### Crystals that contain copper, density and mean nearest-neighbour distance

For 11 crystals that contain copper I ran SevenNet-l3i5 calculations in SevenNet to get the density and mean nearest-neighbour distance. The values are in the table. Unlike the other columns, the mean atomic mass is not computed but read off the formula.

| crystal | mean atomic mass (u) | density (g/cm³) | mean nearest-neighbour distance (Å) |
|---|---|---|---|
| InCuPd2 (Heusler) | 97.80 | 10.3 | 2.7353 |
| CuPt (R-3m) | 129.31 | 15.3 | 2.6652 |
| NiCu8Ag6Pt (Pm) | 88.09 | 10.1 | 2.6061 |
| MgAlCuAs2 (Pmmm) | 52.94 | 3.9 | 2.5993 |
| AlCu6Sn (Pmm2) | 65.87 | 8.2 | 2.5955 |
| Cu5As (R32) | 65.44 | 8.6 | 2.5939 |
| Cu3Pt (R-3m) | 96.43 | 12.1 | 2.5770 |
| Ti4CoNiCu2 (P4mm) | 54.52 | 6.4 | 2.5245 |
| ZnCu2GeSe2S2 (Fmm2) | 60.90 | 4.9 | 2.3370 |
| NaLi2CuO2 (I4mm) | 22.07 | 3.0 | 1.9478 |
| Cu3Sn4O12 (Im-3) | 45.13 | 6.3 | 1.9386 |

Of all rows, CuPt shows the highest density, at 15.3 g/cm³. The lowest density belongs to NaLi2CuO2, at 3.0 g/cm³. I see a tendency for the density to be higher where the mean atomic mass is higher. I note InCuPd2 as an exception. Against Cu3Pt, it has the higher mean atomic mass (97.80 u against 96.43 u), while its density is lower (10.3 g/cm³ against 12.1 g/cm³). InCuPd2 is the less dense of the two even though its atoms are heavier. The reason is that they take up more room, 15.8 Å³ per atom against 13.2 Å³ for Cu3Pt. Mean density: 12.5 g/cm³ over the 3 crystals that contain platinum, 6.5 g/cm³ over all others.

Whether every crystal here can be made is not something these calculations show. Some are only on paper.